**Crystals that contain magnesium, formation energy, mean nearest-neighbour distance, density of states near the Fermi level and band gap**

The table holds the formation energy, mean nearest-neighbour distance, density of states near the Fermi level and band gap of 12 crystals that contain magnesium. All values are my own calculations with optB88-vdW, run in SIESTA.

<table>
<tr><th>crystal</th><th>formation energy (eV/atom)</th><th>mean nearest-neighbour distance (Å)</th><th>DOS within 0.2 eV of the Fermi level (states/eV per atom)</th><th>band gap (eV)</th></tr>
<tr><td>MgPb3 (P-6m2)</td><td>-0.01</td><td>3.324</td><td>0.482</td><td>0.0</td></tr>
<tr><td>LaMg (CsCl type)</td><td>-0.10</td><td>3.416</td><td>0.989</td><td>0.0</td></tr>
<tr><td>Mg2Sn (antifluorite)</td><td>-0.23</td><td>2.947</td><td>0.076</td><td>0.0</td></tr>
<tr><td>LiMgAgSn (F-43m)</td><td>-0.25</td><td>2.926</td><td>0.200</td><td>0.0</td></tr>
<tr><td>La2MgCdAg4 (P4/mmm)</td><td>-0.29</td><td>3.112</td><td>0.946</td><td>0.0</td></tr>
<tr><td>MgCuPdSn (F-43m)</td><td>-0.36</td><td>2.801</td><td>0.255</td><td>0.0</td></tr>
<tr><td>LiMgAuSn (F-43m)</td><td>-0.40</td><td>2.909</td><td>0.193</td><td>0.0</td></tr>
<tr><td>LiMgBi (P4/nmm)</td><td>-0.42</td><td>2.931</td><td>0.220</td><td>0.0</td></tr>
<tr><td>CaMgSn2 (P4/mmm)</td><td>-0.48</td><td>3.286</td><td>0.423</td><td>0.0</td></tr>
<tr><td>LiMgPtSn (F-43m)</td><td>-0.67</td><td>2.824</td><td>0.279</td><td>0.0</td></tr>
<tr><td>CaMg5GeSnO2 (Amm2)</td><td>-1.36</td><td>2.346</td><td>0.122</td><td>0.0</td></tr>
<tr><td>Mg2Cu3O5 (Imm2)</td><td>-1.51</td><td>1.963</td><td>0.818</td><td>0.0</td></tr>
</table>

The formation energy ranges from -1.51 eV/atom for Mg2Cu3O5 to -0.01 eV/atom for MgPb3. I see the formation energy and the mean nearest-neighbour distance rising together in most cases: a crystal with a higher formation energy usually has a larger mean nearest-neighbour distance. An exception I find is LiMgAgSn, whose formation energy (-0.25 eV/atom) is higher than that of CaMgSn2 (-0.48 eV/atom) while its mean nearest-neighbour distance (2.926 Å) is smaller than that of CaMgSn2 (3.286 Å).